# Crystals that contain lead: minimum direct gaps

We calculated the minimum direct gaps of 7 crystals that contain lead with r2SCAN, using VASP 6.6.1. The results are collected in the table. The structures used here had been relaxed beforehand with PBE. The mean atomic mass in the table was taken from the formula, not calculated.

```
crystal               structure  minimum direct gap (eV)  mean atomic mass (u)
ZnHgPb6Te8                 P2/m                     0.72                   158
ZnPbS2                      R3m                     1.42                    84
Sr3Ti2PbO9               P4/mmm                     1.67                    47
CsPbBr3        cubic perovskite                     2.18                   116
LaTaPb2O6                  Pmm2                     2.41                    83
Zn3WPb3Sb2O14              P321                     2.86                    64
SiPbB2O6                    R-3                     5.13                    35
```

As a tendency, a higher mean atomic mass went with a smaller minimum direct gap in this table. Comparing LaTaPb2O6 with Sr3Ti2PbO9 gave an exception. LaTaPb2O6 had a higher mean atomic mass, 83 u against 47 u, and still a minimum direct gap that was larger, 2.41 eV against 1.67 eV.